### Films that contain carbon and their surface energy and mean nearest-neighbour distance

For 13 films that contain carbon, the table gives the surface energy and mean nearest-neighbour distance. These values come from calculations with SevenNet-0, carried out in SevenNet.

| crystal | crystal structure | film | surface energy (J/m²) | mean nearest-neighbour distance (Å) |
|---|---|---|---|---|
| LiC6(10-10) | P6/mmm | 11.2 Å | 3.2 | 1.52 |
| KCaCO3F(11-20) | P-6m2 | 12.9 Å | 0.4 | 1.78 |
| ZrCoBC(100) | P4/nmm | 6.7 Å | 2.3 | 1.83 |
| NbSiC2(10-10) | P6_3mc | 5.5 Å | 2.1 | 1.89 |
| Ti2CN(010) | Pmmn | 6.4 Å | 1.6 | 2.08 |
| Al2TeC(11-20) | R3m | 5.5 Å | 0.6 | 2.08 |
| W2C(001) | Pbcn | 10.4 Å | 3.9 | 2.09 |
| Hf2TiCN2(11-20) | P3m1 | 9.5 Å | 2.5 | 2.12 |
| Zr3CN2(10-10) | P-3m1 | 5.6 Å | 2.2 | 2.12 |
| V2AsC(11-20) | P6_3/mmc | 7.7 Å | 2.0 | 2.12 |
| ZrTa2C3(010) | Immm | 4.6 Å | 1.4 | 2.14 |
| ZrNbCN(11-20) | R3m | 9.6 Å | 2.1 | 2.16 |
| TaC(110) | rock salt | 9.4 Å | 2.8 | 2.17 |

If we set the surface energy against the mean nearest-neighbour distance, no clear pattern emerges for these crystals. The highest surface energy in the table belongs to W2C(001), at 3.9 J/m², and the lowest to KCaCO3F(11-20), at 0.4 J/m².